### How crystals of space group P2_13 compare: density and volume per atom

Here are 8 crystals of space group P2_13 with their density and volume per atom. None of these numbers were measured. They come from PBE calculations run in VASP. Volumes from PBE tend to be a little too large. As a result, the densities come out slightly low.

```
crystal  density (g/cm³)  volume per atom (Å³)
PtSnSe            10.110                  21.5
AlPt              12.422                  14.8
MoSi               7.097                  14.5
PtBiTe            11.394                  25.8
Sb2AsP             4.973                  29.2
SnSO               5.654                  16.3
NiSnSe             7.466                  19.0
FeGe               8.406                  12.7
```

There is no obvious pattern between the density and the volume per atom in these data. Here is how density works. Mean atomic mass goes on top, volume per atom on the bottom. With u and Å³ as units, the ratio times 1.6605 is the density in g/cm³. At the top for volume per atom stands Sb2AsP, with 29.2 Å³. At the bottom stands FeGe, with 12.7 Å³.